### Computed maximum gap near the Fermi level, change in volume per atom and substitution energy of selected point defects in crystals that contain carbon

The maximum gap near the Fermi level, change in volume per atom and substitution energy of 8 point defects in crystals that contain carbon were calculated with PBEsol, using the unnamed plane-wave code, and are collected in the table.

```
crystal,crystal structure,defect,max. gap near the Fermi level (eV),change in volume (%),substitution energy (eV)
AgCSN,Pnnm,"Bi-doped, cell of 32 atoms",1.3,3.85,1.95
B3PC6N2,P1,"S-doped, cell of 48 atoms",1.4,3.06,4.28
ZnCN2,I-42d,"Cd-doped, cell of 48 atoms",3.3,2.02,0.79
SiC,wurtzite,"Al-doped, −0.75% biaxial strain in the (0001) plane, cell of 36 atoms",2.0,0.57,1.79
TiSiC2,R3m,"Zr-doped, −1% biaxial strain in the (0001) plane, cell of 64 atoms",1.1,0.48,0.55
MnCN2,R-3m,"O-doped, cell of 32 atoms",0.5,-0.24,-0.53
Al4SeC2S,I-4,"Cl-doped, cell of 64 atoms",1.3,-0.27,0.55
Si3SnC4,P3m1,"N-doped, −1.5% biaxial strain in the (0001) plane, cell of 32 atoms",0.3,-0.33,-0.20
```

The substitution energy ranges from -0.53 eV for O-doped MnCN2 to 4.28 eV for S-doped B3PC6N2. A higher substitution energy generally goes with a larger change in volume per atom in this set. The tendency does not hold for S-doped B3PC6N2 relative to Bi-doped AgCSN: with 4.28 eV against 1.95 eV, S-doped B3PC6N2 has the higher substitution energy, but its change in volume per atom of 3.06 % is smaller than that of Bi-doped AgCSN, 3.85 %.

The energies given are for neutral defects, where atoms are exchanged with the pure elements.